Density and mean nearest-neighbour distance calculated for crystals of space group P6/mmm

The table summarizes the density and mean nearest-neighbour distance computed for 9 crystals of space group P6/mmm, using the PET-MAD-S 1.6 method as implemented in UPET 0.3.1.

<table>
<tr><th>crystal</th><th>density (g/cm³)</th><th>mean nearest-neighbour distance (Å)</th></tr>
<tr><td>LaHg2</td><td>11.27</td><td>3.09</td></tr>
<tr><td>Zr</td><td>6.52</td><td>3.00</td></tr>
<tr><td>BaPd5</td><td>9.62</td><td>2.79</td></tr>
<tr><td>LaZn5</td><td>7.29</td><td>2.70</td></tr>
<tr><td>ThRu3Si2</td><td>10.07</td><td>2.56</td></tr>
<tr><td>CaCu5</td><td>6.72</td><td>2.55</td></tr>
<tr><td>LaB2</td><td>6.50</td><td>2.23</td></tr>
<tr><td>YB2</td><td>5.00</td><td>2.18</td></tr>
<tr><td>ScB2</td><td>3.67</td><td>2.05</td></tr>
</table>

A broad positive correlation between mean nearest-neighbour distance and density is observed, with a larger mean nearest-neighbour distance mostly going together with a higher density. This tendency is not followed by Zr and ThRu3Si2. Although the mean nearest-neighbour distance of Zr is larger (3.00 Å against 2.56 Å), its density of 6.52 g/cm³ is lower than the 10.07 g/cm³ of ThRu3Si2. A steady rise in density is observed along the series ScB2 3.67 g/cm³, YB2 5.00 g/cm³, LaB2 6.50 g/cm³, in which one element is exchanged for successively heavier members of the same group.